Computed formation energy and mean nearest-neighbour distance for crystals of space group Pmm2

For 9 crystals of space group Pmm2, we calculated the formation energy and mean nearest-neighbour distance with PET-OMat-S, using UPET 0.3.1. The results are collected in the table below.

| crystal | formation energy (eV/atom) | mean nearest-neighbour distance (Å) |
|---|---|---|
| SnGeSiC | 0.4149 | 2.131 |
| Ni6CuAu5 | 0.2009 | 2.512 |
| CoRu3 | 0.0863 | 2.591 |
| Ni3Cu2AgSn2 | −0.0331 | 2.639 |
| V2SiSnH2 | −0.0542 | 2.083 |
| In4As3P | −0.2298 | 2.634 |
| ZnCdTeSe | −0.5407 | 2.614 |
| TaNbAs2 | −0.5860 | 2.636 |
| SrCdPCl | −1.0447 | 2.702 |

The formation energy and the mean nearest-neighbour distance largely run against each other here: a higher formation energy usually comes with a smaller mean nearest-neighbour distance. One exception is given by Ni3Cu2AgSn2 and ZnCdTeSe: the formation energy is higher for Ni3Cu2AgSn2 (−0.0331 eV/atom) than for ZnCdTeSe (−0.5407 eV/atom), while the mean nearest-neighbour distance is larger for Ni3Cu2AgSn2 (2.639 Å) than for ZnCdTeSe (2.614 Å).